For 7 crystals that contain gallium, the band gaps are given in the following table. The values were obtained from calculations with rSCAN in VASP. The structures were not relaxed in these calculations. They had already been relaxed with PBEsol. No calculation is needed for the mean atomic mass, since it follows from the formula of each crystal.

```json
[
  {"crystal": "AgGaS2", "structure": "I-42d", "mean atomic mass (u)": 60, "band gap (eV)": 1.481},
  {"crystal": "Sc2GaInO6", "structure": "P-3m1", "mean atomic mass (u)": 37, "band gap (eV)": 2.773},
  {"crystal": "Ga3Cd5", "structure": "R-3m", "mean atomic mass (u)": 96, "band gap (eV)": 0.000},
  {"crystal": "Hf4AlGa3", "structure": "Pmmm", "mean atomic mass (u)": 119, "band gap (eV)": 0.000},
  {"crystal": "AlGa7P8", "structure": "P-4m2", "mean atomic mass (u)": 48, "band gap (eV)": 1.799},
  {"crystal": "Ga4GeO8", "structure": "C2/m", "mean atomic mass (u)": 37, "band gap (eV)": 2.928},
  {"crystal": "AlGa5Sb6", "structure": "Cm", "mean atomic mass (u)": 92, "band gap (eV)": 0.566}
]
```

In general, the band gap tends to be smaller where the mean atomic mass is higher. This is a tendency, not a strict rule.